We calculated the formation energy and minimum direct gap for 10 crystals of three elements with PBEsol in GPAW, and the results are listed below.

```
crystal,structure,formation energy (eV/atom),minimum direct gap (eV)
LuAuO2,P6_3/mmc,-2.1927,2.5
SnSiO4,P321,-2.0158,2.3
CaMgF4,P4/mmm,-3.6250,6.3
Si2PbN4,Imma,-0.0517,0.2
MoTe2O9,P-3m1,-1.1791,0.6
AlBiO3,cubic perovskite,-2.0806,1.9
InAg3S2,Ibam,-0.0024,0.5
Y2PF3,Cmmm,-2.9366,0.9
In4AsP3,P-4m2,-0.2124,0.3
CaSnO3,cubic perovskite,-2.1742,2.8
```

Of all the crystals in the table, InAg3S2 has the highest formation energy, -0.0024 eV/atom, and CaMgF4 has the lowest, -3.6250 eV/atom. As a general tendency, the minimum direct gap is smaller where the formation energy is higher. The trend is not followed by SnSiO4 and Y2PF3. The formation energy of SnSiO4 is higher (-2.0158 eV/atom, against -2.9366 eV/atom for Y2PF3), while the minimum direct gap of SnSiO4, at 2.3 eV, is larger than the 0.9 eV of Y2PF3.